# Computed density of states near the Fermi level and maximum atomic spin moment of films that contain niobium

Here we turn to 6 films that contain niobium. Their density of states near the Fermi level and maximum atomic spin moment, as listed in the table, come from calculations with LDA performed in SIESTA. The crystal structures had been relaxed beforehand with PBEsol.

```
crystal	crystal structure	film	DOS within 0.2 eV of the Fermi level (states/eV per atom)	max. spin moment of an atom (μB)
NbVN2(11-20)	P-6m2	8.5 Å	0.52	0.78
NbVO4(100)	P-42_1m	7.0 Å	0.53	1.22
NbFeCoSi(110)	F-43m	6.2 Å	0.86	0.02
NbMnP(010)	Pnma	3.6 Å	0.98	1.29
NbMn(010)	Cmmm	8.9 Å	1.16	1.30
NbFe2(10-10)	P6_3/mmc	8.1 Å	1.58	2.03
```

- The maximum atomic spin moment ranges from 0.02 μB for NbFeCoSi(110) to 2.03 μB for NbFe2(10-10).
- Crystals with a larger maximum atomic spin moment tend to have a higher density of states near the Fermi level as well.
- A comparison of NbVN2(11-20) with NbFeCoSi(110) runs the other way. With 0.78 μB against 0.02 μB, the maximum atomic spin moment of NbVN2(11-20) is larger, while its density of states near the Fermi level, 0.52 states/eV per atom against 0.86 states/eV per atom, is lower.